The following table holds calculated longitudinal speed of sound, mean nearest-neighbour distance and transverse speed of sound for 13 crystals that contain antimony. The unnamed code was used with r2SCAN for all of them.

```json
[
  {"crystal": "Al4SbAsP2", "structure": "Cm", "longitudinal speed of sound (km/s)": 6.4, "mean nearest-neighbour distance (Å)": 2.42, "transverse speed of sound (km/s)": 3.658},
  {"crystal": "AgSbO3", "structure": "Fd-3m", "longitudinal speed of sound (km/s)": 6.0, "mean nearest-neighbour distance (Å)": 2.09, "transverse speed of sound (km/s)": 3.315},
  {"crystal": "Ca2Sb", "structure": "I4/mmm", "longitudinal speed of sound (km/s)": 4.7, "mean nearest-neighbour distance (Å)": 3.20, "transverse speed of sound (km/s)": 2.881},
  {"crystal": "Ga6SbAs5", "structure": "P3m1", "longitudinal speed of sound (km/s)": 4.8, "mean nearest-neighbour distance (Å)": 2.46, "transverse speed of sound (km/s)": 2.850},
  {"crystal": "ZnGeSbP", "structure": "I2_12_12_1", "longitudinal speed of sound (km/s)": 4.8, "mean nearest-neighbour distance (Å)": 2.45, "transverse speed of sound (km/s)": 2.816},
  {"crystal": "Ga2In2SbP3", "structure": "Cmm2", "longitudinal speed of sound (km/s)": 4.9, "mean nearest-neighbour distance (Å)": 2.48, "transverse speed of sound (km/s)": 2.788},
  {"crystal": "Al2GaInB2Sb6", "structure": "C2", "longitudinal speed of sound (km/s)": 4.6, "mean nearest-neighbour distance (Å)": 2.53, "transverse speed of sound (km/s)": 2.637},
  {"crystal": "ZnGeSb2", "structure": "I-42d", "longitudinal speed of sound (km/s)": 4.1, "mean nearest-neighbour distance (Å)": 2.64, "transverse speed of sound (km/s)": 2.399},
  {"crystal": "NaMgSb", "structure": "P4/nmm", "longitudinal speed of sound (km/s)": 4.0, "mean nearest-neighbour distance (Å)": 2.98, "transverse speed of sound (km/s)": 2.288},
  {"crystal": "La4BiSb3", "structure": "Pm-3m", "longitudinal speed of sound (km/s)": 3.8, "mean nearest-neighbour distance (Å)": 3.29, "transverse speed of sound (km/s)": 2.189},
  {"crystal": "Gd4BiSbO4", "structure": "P4/mmm", "longitudinal speed of sound (km/s)": 3.8, "mean nearest-neighbour distance (Å)": 2.51, "transverse speed of sound (km/s)": 2.049},
  {"crystal": "SbNO", "structure": "I2_12_12_1", "longitudinal speed of sound (km/s)": 3.1, "mean nearest-neighbour distance (Å)": 1.93, "transverse speed of sound (km/s)": 1.658},
  {"crystal": "Gd4BiSbN4", "structure": "P4/mmm", "longitudinal speed of sound (km/s)": 3.0, "mean nearest-neighbour distance (Å)": 2.54, "transverse speed of sound (km/s)": 1.552}
]
```

As a rule, a higher longitudinal speed of sound goes with a higher transverse speed of sound in this table. Compare Ga2In2SbP3 with Ca2Sb. Ga2In2SbP3 has a longitudinal speed of sound of 4.9 km/s, Ca2Sb one of 4.7 km/s. Still, Ga2In2SbP3 has a lower transverse speed of sound, with 2.788 km/s against 2.881 km/s. Split the table into two groups. The 3 crystals that contain bismuth have a mean transverse speed of sound of 1.930 km/s. The rest have a mean of 2.729 km/s. The transverse speed of sound ranges from 1.552 km/s for Gd4BiSbN4 to 3.658 km/s for Al4SbAsP2.